Calculated elastic constant C44, elastic constant C11, Young's modulus and mean nearest-neighbour distance of crystals of four elements

This table holds calculated elastic constant C44, elastic constant C11, Young's modulus and mean nearest-neighbour distance for 17 crystals of four elements. The method is PET-OMat-S, and the program is UPET.

```
crystal      structure  C44 (GPa)  C11 (GPa)  Young's modulus (GPa)  mean nearest-neighbour distance (Å)
Ba2InPO6        P4/mmm         65      200.9                  167.7                                 2.07
MnAl9CdMo        P-6m2          2      124.5                   30.6                                 2.64
Zr2HfNbO8        P-4m2         12      344.9                  137.5                                 2.07
LaLuIr6B4       P6/mmm        119      428.7                  295.2                                 2.37
Hf6AlBSb           P-6         89      213.6                  184.2                                 2.73
Zr3Co3SiGe2        P-6        110      228.4                  188.3                                 2.54
Mg2ZnCdSe4        P3m1         15       70.8                   46.3                                 2.57
AlGa6P4N3          R3m         51      163.1                  138.8                                 2.12
HfSi5SnC5         P3m1         99      318.6                  288.9                                 1.97
InCo6BiN2       P4/mmm         60      252.1                  169.8                                 2.11
TiAl5WMo        P4/mmm         76      176.2                  132.5                                 2.72
SrLiGaP2         I-4m2         12      136.2                   67.7                                 2.63
TiCoNiSi6         P3m1         87      211.6                  166.9                                 2.34
Ta2W3CN4         P-6m2        100      579.6                  384.1                                 2.19
Mn3Zn2Co6Sb      P-3m1         70      303.7                  215.9                                 2.44
TiTa2AlCo8        P3m1         58      341.2                  214.1                                 2.46
InNi3AgBi         P3m1         21      153.2                   70.2                                 2.65
```

The highest elastic constant C11 belongs to Ta2W3CN4 (579.6 GPa), the lowest to Mg2ZnCdSe4 (70.8 GPa). Crystals with a higher elastic constant C11 mostly have a higher Young's modulus as well. Zr2HfNbO8 and Hf6AlBSb break the pattern. The elastic constant C11 of Zr2HfNbO8 is higher (344.9 GPa against 213.6 GPa), but its Young's modulus is lower (137.5 GPa against 184.2 GPa).

Some of these crystals exist only on paper, and calculations like these do not show which can be made.